Below are 9 crystals of space group I-42d with their minimum direct gap, mean nearest-neighbour distance and lattice parameter c. The values come from calculations with mBEEF, run in VASP 6.6.1.

```
crystal,minimum direct gap (eV),mean nearest-neighbour distance (Å),c (Å)
ZnBeS2,4.0,2.1765,10.1236
AlCuS2,2.5,2.2737,10.4201
AgGaS2,1.6,2.3622,10.5881
MgSiAs2,1.8,2.4195,10.7577
GaAlP2,2.2,2.3660,10.8940
CdSiAs2,1.2,2.4344,10.9655
MgZnS2,3.7,2.3852,11.0141
CdZnS2,2.3,2.4052,11.2463
GaAlAs2,1.7,2.4577,11.3304
```

The lattice parameter c and the mean nearest-neighbour distance tend to rise together. A larger lattice parameter c mostly goes with a larger mean nearest-neighbour distance. MgZnS2 is an exception. Its lattice parameter c is larger than that of MgSiAs2 (11.0141 Å against 10.7577 Å). But its mean nearest-neighbour distance is smaller: 2.3852 Å against 2.4195 Å.

The trend likewise fails for CdZnS2 and CdSiAs2. With 11.2463 Å, CdZnS2 has a larger lattice parameter c than CdSiAs2 at 10.9655 Å. But CdZnS2 has a smaller mean nearest-neighbour distance: 2.4052 Å against 2.4344 Å. The lattice parameter c is largest for GaAlAs2 (11.3304 Å) and smallest for ZnBeS2 (10.1236 Å).